## Calculated density of states near the Fermi level, formation energy and density of crystals of space group I4/mmm

Below, 9 crystals of space group I4/mmm are compared by their density of states near the Fermi level, formation energy and density. Every entry is a calculated result, obtained with r2SCAN in VASP.

| crystal | DOS within 0.2 eV of the Fermi level (states/eV per atom) | formation energy (eV/atom) | density (g/cm³) |
|---|---|---|---|
| PaC2 | 0.75 | -0.462 | 10.59 |
| Ba3SnO4 | 0.20 | -2.224 | 6.23 |
| Li3Ag | 0.34 | -0.118 | 3.20 |
| YScAl2As4 | 0.20 | -0.852 | 4.82 |
| LuPd2Si2 | 0.46 | -0.917 | 8.90 |
| AlCuPd2 | 0.23 | -0.649 | 9.26 |
| Al3Co4 | 0.55 | -0.270 | 6.22 |
| Nb3Cu4 | 0.64 | 0.162 | 8.64 |
| In3Sb2P | 0.55 | -0.010 | 6.61 |

The formation energy ranges from -2.224 eV/atom for Ba3SnO4 to 0.162 eV/atom for Nb3Cu4. The density of states near the Fermi level and the formation energy tend to increase together. The tendency does not hold for PaC2 and In3Sb2P: PaC2 has the higher density of states near the Fermi level, 0.75 states/eV per atom against 0.55 states/eV per atom, but a lower formation energy, -0.462 eV/atom against -0.010 eV/atom. LuPd2Si2 and AlCuPd2 likewise do not follow the tendency. With 0.46 states/eV per atom, LuPd2Si2 has a higher density of states near the Fermi level than AlCuPd2, which reaches 0.23 states/eV per atom. The formation energy of LuPd2Si2 is nonetheless lower, at -0.917 eV/atom against -0.649 eV/atom.